What follows are the calculated minimum direct gap and mean nearest-neighbour distance of 18 crystals of two elements. The method was mBEEF, and the program was VASP 6.6.1. The mean atomic mass comes from the formula alone, not from the calculations.

| crystal | structure | minimum direct gap (eV) | mean atomic mass (u) | mean nearest-neighbour distance (Å) |
|---|---|---|---|---|
| GeTe | R3m | 0.5 | 100.11 | 2.85 |
| ZnTe | zinc blende | 1.6 | 96.49 | 2.67 |
| CdSe | wurtzite | 1.3 | 95.69 | 2.67 |
| MgTe | P4_2/mnm | 3.4 | 75.95 | 2.78 |
| CdS | rock salt | 2.4 | 72.23 | 2.74 |
| CdS | P6_3mc | 1.9 | 72.23 | 2.56 |
| CdS | wurtzite | 1.9 | 72.23 | 2.56 |
| CdS | P3m1 | 1.8 | 72.23 | 2.56 |
| AlSe | Pnnm | 2.1 | 52.98 | 2.42 |
| Al2Ru | Fddd | 1.3 | 51.68 | 2.56 |
| MgSe | P4_2/mnm | 3.8 | 51.64 | 2.55 |
| MgS | P4_2/mnm | 4.6 | 28.18 | 2.43 |
| TiO2 | I4_1/amd | 2.9 | 26.62 | 1.93 |
| BP | wurtzite | 3.1 | 20.89 | 1.95 |
| BP | zinc blende | 3.8 | 20.89 | 1.96 |
| Al4C3 | R-3m | 2.5 | 20.57 | 1.95 |
| AlN | rock salt | 6.7 | 20.49 | 2.01 |
| SiC | wurtzite | 4.6 | 20.05 | 1.88 |

Crystals with a higher mean atomic mass tend to have a larger mean nearest-neighbour distance as well. Compare TiO2 with AlN. The mean atomic mass is 26.62 u for TiO2 and 20.49 u for AlN. The mean nearest-neighbour distance is 1.93 Å for TiO2 and 2.01 Å for AlN. So TiO2 has the higher mean atomic mass but the smaller mean nearest-neighbour distance.